The table below covers 7 films with (100) faces. Its columns give the surface energy and electron affinity. None of these values was measured. They come from PBEsol calculations in GPAW 26.7.0.

| crystal | crystal structure | film | surface energy (J/m²) | electron affinity (eV) |
|---|---|---|---|---|
| Cd5SeS4(100) | Imm2 | 4.2 Å | 0.347 | 3.888 |
| Al5As4P(100) | Imm2 | 4.0 Å | 0.698 | 3.784 |
| NaLaCd4P4(100) | P2/m | 21.0 Å | 0.547 | 3.475 |
| Al4N3F3(100) | C2 | 12.2 Å | 1.864 | 3.196 |
| Si2CN4(100) | Aea2 | 8.3 Å | 1.306 | 2.937 |
| SiO2(100) | P2_1 | 4.4 Å | 0.536 | 2.831 |
| RbLiSe(100) | P4/nmm | 16.0 Å | 0.381 | 1.858 |

The highest surface energy belongs to Al4N3F3(100) (1.864 J/m²). The lowest surface energy belongs to Cd5SeS4(100) (0.347 J/m²). In this table, the electron affinity and the surface energy show no clear relation.